The table below lists the calculated formation energy, minimum optical phonon frequency and maximum zone-centre phonon frequency without LO shift of 11 crystals that contain germanium, obtained with MACE-MPA-0 in MACE. Only the mean atomic mass is not computed here. It is fixed by the formula of each crystal.

```
crystal     structure  formation energy (eV/atom)  min. optical phonon at Γ (cm⁻¹)  mean atomic mass (u)  max. phonon at Γ, no LO shift (cm⁻¹)
MgGeO2           Amm2                       -1.86                           -230.1                    32                                 519.0
TlGe2AsN4         I-4                        0.40                           -158.0                    60                                 663.1
Zr2SiGeS8        Pmmm                       -0.72                           -171.1                    45                                 390.3
Ti3VSi2Ge2       Pmmm                       -0.39                            -40.1                    49                                 347.2
Pd3PtSiGe3         Pm                       -0.49                             68.0                    95                                 308.5
Sr2GePbO6      P4/mmm                       -2.02                           -173.6                    55                                 742.1
SiGe2Pb           R3m                        0.21                             51.9                    95                                 306.3
CoAuSiGe       Pmn2_1                       -0.04                             37.2                    89                                 338.4
HfTaSiGe           Pm                       -0.48                             76.0                   115                                 368.1
Ir8SiGe3         Pmm2                       -0.07                            -99.2                   149                                 352.9
ZrSi2GeO8        Imm2                       -2.57                           -205.7                    29                                 887.1
```

There is a general trend for the mean atomic mass to be higher where the minimum optical phonon frequency is higher. Not every crystal follows this pattern. Compare Pd3PtSiGe3 and Ir8SiGe3, whose minimum optical phonon frequency values are 68.0 cm⁻¹ and -99.2 cm⁻¹, respectively. Although the minimum optical phonon frequency of Pd3PtSiGe3 is higher, its mean atomic mass (95 u) is lower than that of Ir8SiGe3 (149 u). Taken as a group, the 3 crystals that contain oxygen show a mean minimum optical phonon frequency of -203.1 cm⁻¹. For the remaining crystals the mean is -29.4 cm⁻¹. In the phonon table, negative frequencies stand for imaginary ones, so any structure that shows them is not stable in the form listed.